The table below gives the formation energy, maximum zone-centre phonon frequency without LO shift and volume per atom of 8 crystals that contain antimony, as calculated with PBEsol in GPAW. It should be understood that the mean atomic mass follows from the formula and is not a calculated result.

```json
[
  {"crystal": "YPtSb (half-Heusler)", "formation energy (eV/atom)": -1.237, "max. phonon at Γ, no LO shift (cm⁻¹)": 185.7, "volume per atom (Å³)": 23.1, "mean atomic mass (u)": 135.25},
  {"crystal": "GaIn2Sb2As (Imm2)", "formation energy (eV/atom)": -0.117, "max. phonon at Γ, no LO shift (cm⁻¹)": 220.8, "volume per atom (Å³)": 30.2, "mean atomic mass (u)": 102.97},
  {"crystal": "In4SbAsP2 (P-4m2)", "formation energy (eV/atom)": -0.151, "max. phonon at Γ, no LO shift (cm⁻¹)": 305.0, "volume per atom (Å³)": 28.1, "mean atomic mass (u)": 89.74},
  {"crystal": "AlGa2Sb3 (Imm2)", "formation energy (eV/atom)": -0.128, "max. phonon at Γ, no LO shift (cm⁻¹)": 310.8, "volume per atom (Å³)": 28.7, "mean atomic mass (u)": 88.62},
  {"crystal": "K3Cu3Sb2 (R-3m)", "formation energy (eV/atom)": -0.191, "max. phonon at Γ, no LO shift (cm⁻¹)": 253.9, "volume per atom (Å³)": 27.0, "mean atomic mass (u)": 68.93},
  {"crystal": "Ga3SbS4 (I4/mmm)", "formation energy (eV/atom)": -0.357, "max. phonon at Γ, no LO shift (cm⁻¹)": 199.5, "volume per atom (Å³)": 19.2, "mean atomic mass (u)": 57.40},
  {"crystal": "CaLiSb (P4/nmm)", "formation energy (eV/atom)": -0.942, "max. phonon at Γ, no LO shift (cm⁻¹)": 377.8, "volume per atom (Å³)": 24.4, "mean atomic mass (u)": 56.26},
  {"crystal": "Al2BSbAs2 (I-4m2)", "formation energy (eV/atom)": 0.075, "max. phonon at Γ, no LO shift (cm⁻¹)": 561.5, "volume per atom (Å³)": 21.4, "mean atomic mass (u)": 56.06}
]
```

Of the crystals in the table, Al2BSbAs2 has the highest maximum zone-centre phonon frequency without LO shift, at 561.5 cm⁻¹, and YPtSb the lowest, at 185.7 cm⁻¹. A tendency is apparent: the mean atomic mass is mostly lower in those crystals where the maximum zone-centre phonon frequency without LO shift is higher. The tendency does not hold for In4SbAsP2 and Ga3SbS4. With a maximum zone-centre phonon frequency without LO shift of 305.0 cm⁻¹, In4SbAsP2 lies above Ga3SbS4 at 199.5 cm⁻¹, yet the mean atomic mass of In4SbAsP2 is higher, with 89.74 u against 57.40 u.